Table of crystals that contain platinum with computed mean nearest-neighbour distance and Fermi velocity

For 9 crystals that contain platinum, we calculated mean nearest-neighbour distance and Fermi velocity with HSE06 as implemented in the unnamed code, and the results are collected below. The mean atomic mass column is not a result of the calculations but follows from the formula.

| crystal | mean nearest-neighbour distance (Å) | mean Fermi velocity (×10⁵ m/s) | mean atomic mass (u) |
|---|---|---|---|
| CoPtSi (half-Heusler) | 2.36 | 9.43 | 94 |
| Pt3Ru (P4/mmm) | 2.69 | 5.43 | 172 |
| Pt2Rh (I4/mmm) | 2.70 | 4.69 | 164 |
| PtMo (Pmma) | 2.71 | 5.77 | 146 |
| Pt3Mo (I4/mmm) | 2.73 | 5.89 | 170 |
| Pd3Pt (I4/mmm) | 2.74 | 3.46 | 129 |
| PdPt (P4/mmm) | 2.75 | 4.63 | 151 |
| AgPt3 (I4/mmm) | 2.78 | 3.86 | 173 |
| Au2Pt (Immm) | 2.85 | 10.78 | 196 |

Sorting the table by Fermi velocity does not bring the mean nearest-neighbour distance into any clear order. The Fermi velocity runs from 3.46 ×10⁵ m/s for Pd3Pt up to 10.78 ×10⁵ m/s for Au2Pt.